Below are formation energy and band gap of 10 crystals that contain gallium, calculated with PBE using Quantum ESPRESSO 7.5. Only the mean atomic mass is not calculated. It is fixed by the formula.

| crystal | mean atomic mass (u) | formation energy (eV/atom) | band gap (eV) |
|---|---|---|---|
| Ga3Sb3As2N4 (Cm) | 65.03 | 0.27 | 0.00 |
| AlGa3In4Sb4As4 (R3m) | 92.63 | -0.21 | 0.00 |
| Ga3In4Sb7 (R3m) | 108.63 | -0.12 | 0.00 |
| Al2Ga3Sb3N2 (R3m) | 65.64 | 0.03 | 0.00 |
| GaInBi2 (P4_2/nmc) | 150.63 | 0.03 | 0.00 |
| Ga2TlSb3 (I-4m2) | 118.18 | -0.04 | 0.00 |
| GaPb (R-3m) | 138.46 | 0.10 | 0.00 |
| Y2GaN3 (P-3m1) | 48.26 | -1.07 | 0.99 |
| ScAlGa2N4 (Cmm2) | 33.43 | -0.72 | 1.43 |
| Zn2Al3GaO8 (Cm) | 29.24 | -2.22 | 2.23 |

Crystals with a larger band gap mostly have a lower formation energy. Compare ScAlGa2N4 with Y2GaN3. ScAlGa2N4 has the larger band gap, 1.43 eV against 0.99 eV, and still its formation energy of -0.72 eV/atom is higher than the -1.07 eV/atom of Y2GaN3. At the top of the range in formation energy stands Ga3Sb3As2N4 with 0.27 eV/atom. At the bottom stands Zn2Al3GaO8 with -2.22 eV/atom. Split by whether they contain antimony, the crystals differ in mean formation energy: -0.01 eV/atom for those 5, -0.78 eV/atom for the others. As is usual for PBE, the calculated band gaps are likely smaller than measured ones.